Using MACE 0.3.16 with MACE-MPA-0, substitution energy, change in volume per atom and distance to the site's neighbours were calculated for 12 point defects in crystals that contain sulfur. The table gives the results.

| crystal | crystal structure | defect | substitution energy (eV) | change in volume (%) | mean distance to neighbours (Å) |
|---|---|---|---|---|---|
| CaS | zinc blende | Se-doped, cell of 32 atoms | 0.2 | 0.98 | 2.85 |
| MgZn3TeS3 | P3m1 | I-doped, cell of 32 atoms | -0.1 | 0.47 | 2.82 |
| Cd2SeS | R3m | Bi-doped, −3% biaxial strain in the (0001) plane, cell of 28 atoms | 1.3 | 2.23 | 2.81 |
| Hf2S | P6_3/mmc | Br-doped, cell of 24 atoms | 2.1 | 0.99 | 2.76 |
| NbSnS2 | P6_3/mmc | Se-doped, cell of 32 atoms | 0.5 | 1.01 | 2.60 |
| ZnS | wurtzite | Cd-doped, cell of 36 atoms | 0.4 | 1.46 | 2.53 |
| Mg3ZnS4 | Pm-3m | Al-doped, cell of 32 atoms | -0.8 | -0.26 | 2.48 |
| Ba2CuHgS4 | P4/mmm | Se-doped, cell of 32 atoms | -0.1 | 0.76 | 2.47 |
| Al2CdS4 | spinel | P-doped, cell of 28 atoms | 1.8 | 0.46 | 2.39 |
| Zr2CS | P6_3/mmc | N-doped, cell of 32 atoms | -1.2 | -0.45 | 2.32 |
| ReTeS | F-43m | V-doped, cell of 24 atoms | -0.8 | 0.21 | 2.28 |
| IrS2 | Pa-3 | Fe-doped, cell of 24 atoms | -0.4 | -2.90 | 2.25 |

At 2.85 Å, the distance to the site's neighbours of Se-doped CaS is the largest in the set, while Fe-doped IrS2 sits at the bottom with 2.25 Å. Crystals with a larger distance to the site's neighbours mostly have a larger change in volume per atom as well, though not in every case. Compare I-doped MgZn3TeS3 with Cd-doped ZnS. The distance to the site's neighbours of I-doped MgZn3TeS3 is 2.82 Å, that of Cd-doped ZnS 2.53 Å, and yet the change in volume per atom of I-doped MgZn3TeS3 (0.47 %) is smaller than that of Cd-doped ZnS (1.46 %). Here too the tendency breaks down. With 2.85 Å, Se-doped CaS has a larger distance to the site's neighbours than Bi-doped Cd2SeS (2.81 Å). Its change in volume per atom of 0.98 % is nonetheless smaller than the 2.23 % found for Bi-doped Cd2SeS. All defects here are neutral, and energies refer to atoms exchanged with the pure elements.